Crystals that contain barium: volume per atom, effective electron mass and density

For a first look at crystals that contain barium, the table shows the volume per atom, effective electron mass and density of 11 of them, as calculated with LAK in VASP 6.6.1.

<table>
<tr><th>crystal</th><th>volume per atom (Å³)</th><th>electron mass (mₑ)</th><th>density (g/cm³)</th></tr>
<tr><td>BaZnAsF (P4/nmm)</td><td>22.197</td><td>0.2</td><td>5.548</td></tr>
<tr><td>BaZnPF (P4/nmm)</td><td>20.949</td><td>0.3</td><td>5.007</td></tr>
<tr><td>BaMg2Sb2 (P-3m1)</td><td>33.626</td><td>0.4</td><td>4.242</td></tr>
<tr><td>BaSrHfSnO6 (F-43m)</td><td>14.197</td><td>0.4</td><td>7.230</td></tr>
<tr><td>Ba2ZrSnO6 (P4/mmm)</td><td>14.800</td><td>0.4</td><td>6.514</td></tr>
<tr><td>K2BaGeO4 (I-4)</td><td>20.404</td><td>0.4</td><td>3.582</td></tr>
<tr><td>BaMgTe4 (P2_1/c)</td><td>38.420</td><td>0.5</td><td>4.841</td></tr>
<tr><td>BaSrPb2O6 (Imm2)</td><td>15.864</td><td>0.5</td><td>7.697</td></tr>
<tr><td>KBaGeO3F (P-6m2)</td><td>21.531</td><td>0.5</td><td>3.482</td></tr>
<tr><td>BaTiO3 (P4mm)</td><td>13.490</td><td>0.7</td><td>5.741</td></tr>
<tr><td>Ba2TaAlO6 (Fm-3m)</td><td>12.993</td><td>1.0</td><td>7.394</td></tr>
</table>

The highest density belongs to BaSrPb2O6 (7.697 g/cm³), and the lowest to KBaGeO3F (3.482 g/cm³). As a general tendency, the volume per atom is smaller where the density is higher. BaZnAsF and K2BaGeO4 go against this. With 5.548 g/cm³, BaZnAsF has the higher density (for K2BaGeO4 it is 3.582 g/cm³), but the volume per atom of BaZnAsF, 22.197 Å³, is larger than that of K2BaGeO4, 20.404 Å³. BaZnAsF has the larger volume per atom but also the heavier atoms, 74 u on average compared with 44 u for K2BaGeO4. The heavier atoms explain why BaZnAsF ends up the denser of the two.